## Overview of mean nearest-neighbour distance and formation energy for crystals of space group Cmm2

Below are 12 crystals of space group Cmm2 with their mean nearest-neighbour distance and formation energy. All values were calculated with PBE in VASP.

| crystal | mean nearest-neighbour distance (Å) | formation energy (eV/atom) |
|---|---|---|
| Zr2GeSn2C3 | 2.26 | 0.381 |
| Si21Ge2Sn | 2.37 | 0.126 |
| ReMo | 2.71 | 0.119 |
| Nb3W4Mo | 2.75 | -0.024 |
| In5CuSe4S4 | 2.49 | -0.509 |
| NbCu3Se2S2 | 2.37 | -0.580 |
| YAlGa2N4 | 1.98 | -0.829 |
| TiIr2RuO8 | 1.97 | -1.387 |
| Nb2IrWO8 | 2.00 | -2.002 |
| NbVMo2O8 | 1.96 | -2.193 |
| Zr2HfSiO8 | 1.94 | -3.146 |
| ZrHf2SiO8 | 1.94 | -3.178 |

There is a general tendency for the mean nearest-neighbour distance to be larger where the formation energy is higher. The trend breaks down for Zr2GeSn2C3 and Nb3W4Mo. Although Zr2GeSn2C3 has the higher formation energy of the two (0.381 eV/atom and -0.024 eV/atom), its mean nearest-neighbour distance is smaller than that of Nb3W4Mo (2.26 Å and 2.75 Å).